**Computed density, lattice parameter c, mean nearest-neighbour distance and band gap of selected crystals of space group P-42_1m that contain germanium**

The table below lists the density, lattice parameter c, mean nearest-neighbour distance and band gap of 6 crystals of space group P-42_1m that contain germanium. All values were calculated with PBEsol in GPAW.

| crystal | density (g/cm³) | c (Å) | mean nearest-neighbour distance (Å) | band gap (eV) |
|---|---|---|---|---|
| NaGe5 | 5.217 | 7.82 | 2.5425 | 0.0 |
| Ba2CdGe2O7 | 5.175 | 5.54 | 1.9613 | 2.9 |
| Ba2MgGe2O7 | 4.716 | 5.55 | 1.9391 | 3.6 |
| HfGeO4 | 7.929 | 6.16 | 1.9385 | 2.4 |
| Ba2ZnGe2O7 | 5.095 | 5.57 | 1.9367 | 3.1 |
| TiGeO4 | 5.128 | 5.89 | 1.9093 | 1.5 |

Looking down the table, one sees that the band gap mostly runs opposite to the lattice parameter c: crystals with a larger lattice parameter c usually have a smaller band gap. A comparison of Ba2MgGe2O7 with Ba2CdGe2O7 runs against this tendency: Ba2MgGe2O7 has a larger lattice parameter c (5.55 Å against 5.54 Å), and yet its band gap, 3.6 eV, is larger than the 2.9 eV of Ba2CdGe2O7. At the two ends of the range in band gap are Ba2MgGe2O7, with 3.6 eV, and NaGe5, with 0.0 eV.